Calculated maximum atomic spin moments of crystals that contain magnesium

We calculated the maximum atomic spin moments of 14 crystals that contain magnesium with PBE, using CP2K 2026.2. The values are collected below. The crystal structures were relaxed beforehand with PBEsol. Only the mean atomic mass is not a calculated value. It is derived from the formula.

```
crystal      structure  max. spin moment of an atom (μB)  mean atomic mass (u)
Mg14MnCuO16     P4/mmm                               4.4                 22.34
MgAl4CuO8        F-43m                               0.6                 23.13
Li2MgMn3O8        R-3m                               2.9                 23.64
MgCoF4            Cmmm                               2.8                 26.54
MgTi4MnO8        F-43m                               4.4                 28.48
MgNiO2            R-3m                               1.6                 28.75
MgCoO2          Pmc2_1                               2.6                 28.81
MgNi3O4          Pm-3m                               1.4                 33.05
Mg4OsN4          P-43m                               1.1                 38.16
MgMn4S6            R-3                               3.6                 39.67
MgVPBr            Pmm2                               3.2                 46.53
MgGa6Co6        P6/mmm                               0.7                 61.25
MgMnTeSe            Cm                               4.6                 71.45
MgCo3Ni3Sn6       Cmm2                               0.6                 83.80
```

No clear trend connects the maximum atomic spin moment with the mean atomic mass here. Crystals that contain manganese (5 of them) average 4.0 μB in maximum atomic spin moment, compared with 1.6 μB for the remaining entries.